The table lists the bulk modulus and Grüneisen parameter of 12 crystals that contain beryllium. I calculated all values with PBEsol in VASP.

| crystal | bulk modulus (GPa) | Grüneisen parameter at 300 K |
|---|---|---|
| BePd (CsCl type) | 192.30 | 1.922 |
| BeAlNi2 (Heusler) | 179.50 | 1.730 |
| Ti4BeRu3 (Im-3m) | 207.26 | 1.605 |
| Hf3Be (P6_3/mmc) | 110.01 | 1.244 |
| TiBe (CsCl type) | 130.70 | 1.112 |
| Zn3BeTe4 (P-43m) | 53.08 | 0.884 |
| ZnBeTe2 (P-4m2) | 55.15 | 0.879 |
| ZnBe3Te4 (P-43m) | 57.85 | 0.877 |
| Be4TeS3 (P-43m) | 83.74 | 0.877 |
| Be3HgS4 (P-43m) | 85.93 | 0.869 |
| ZnBeS2 (R3m) | 86.19 | 0.863 |
| BeCd3Te4 (P-43m) | 45.45 | 0.704 |

The Grüneisen parameter and the bulk modulus tend to move together in this set: crystals with a larger Grüneisen parameter usually have a higher bulk modulus. The tendency does not hold for Zn3BeTe4 and ZnBeS2. With 0.884 against 0.863, Zn3BeTe4 has the larger Grüneisen parameter, but its bulk modulus, 53.08 GPa, is lower than that of ZnBeS2, 86.19 GPa. In this set, Ti4BeRu3 has the highest bulk modulus and BeCd3Te4 the lowest bulk modulus, with values of 207.26 GPa and 45.45 GPa.